This table presents the density, elastic constant C13 and shear modulus of 11 crystals that contain titanium. The values were computed with EAM using LAMMPS.

| crystal | density (g/cm³) | C13 (GPa) | shear modulus (GPa) |
|---|---|---|---|
| TiAl5 (P-3m1) | 2.935 | 47.1 | 22.46 |
| TiAlCu (P3m1) | 4.869 | 52.3 | 32.92 |
| TiAlAg (P3m1) | 5.813 | 58.2 | 22.77 |
| Ti2Ta (P3m1) | 8.577 | 76.5 | 42.42 |
| TiMo8 (I4/mmm) | 9.537 | 158.8 | 113.25 |
| TiTaCo (P3m1) | 10.241 | 88.1 | 30.29 |
| TiPtMo2 (P4_2/mmc) | 11.029 | 137.1 | 78.58 |
| TiW2 (I4/mmm) | 14.065 | 161.9 | 113.59 |
| TiPdPt2 (P4mm) | 14.521 | 167.5 | 44.55 |
| TiTa6 (R-3) | 14.957 | 118.5 | 62.57 |
| TiW4 (R-3m) | 16.006 | 143.6 | 126.61 |

The elastic constant C13 ranges from 47.1 GPa for TiAl5 to 167.5 GPa for TiPdPt2. A higher elastic constant C13 is usually accompanied by a higher shear modulus in this table.

Not every crystal fits. TiPdPt2 has a higher elastic constant C13 than TiW4 (167.5 GPa against 143.6 GPa), but a lower shear modulus (44.55 GPa against 126.61 GPa). The 3 crystals that contain aluminium have a mean elastic constant C13 of 52.5 GPa, compared with 131.5 GPa for the others.